Calculations with N12-SX in VASP 6.6.1 give the density and volume per atom of the 15 crystals of two elements listed in the table below. The mean atomic mass in the table is not a result of the calculations. It follows directly from the formula.

| crystal | structure | mean atomic mass (u) | density (g/cm³) | volume per atom (Å³) |
|---|---|---|---|---|
| TaP | I4_1md | 106 | 11.21 | 15.69 |
| TaP | WC type | 106 | 11.20 | 15.71 |
| TaP | rock salt | 106 | 11.06 | 15.91 |
| TiTa | CsCl type | 114 | 10.71 | 17.75 |
| BiTe | rock salt | 168 | 8.45 | 33.06 |
| HgSe | zinc blende | 140 | 7.83 | 29.63 |
| ZnTe | rock salt | 96 | 7.00 | 22.87 |
| WO3 | P4/nmm | 58 | 6.94 | 13.86 |
| InTe | rock salt | 121 | 6.82 | 29.50 |
| Al2Ru | Fddd | 52 | 6.28 | 13.66 |
| PbSe | zinc blende | 143 | 5.90 | 40.24 |
| AlTe | rock salt | 77 | 5.40 | 23.75 |
| ZnSe | zinc blende | 72 | 5.25 | 22.84 |
| GaAs | zinc blende | 72 | 5.21 | 23.06 |
| TiO2 | rutile | 27 | 4.28 | 10.32 |

The largest volume per atom in the table belongs to PbSe (40.24 Å³), the smallest to TiO2 (10.32 Å³). The mean atomic mass tends to follow the volume per atom. Crystals whose volume per atom is larger mostly show a higher mean atomic mass, though not in every case. The tendency does not hold for GaAs and TaP (I4_1md). Here the crystal with the larger volume per atom, GaAs (23.06 Å³ against 15.69 Å³), has the lower mean atomic mass: 72 u against 106 u. The 3 crystals that contain selenium have a mean volume per atom of 30.90 Å³, the others one of 19.59 Å³.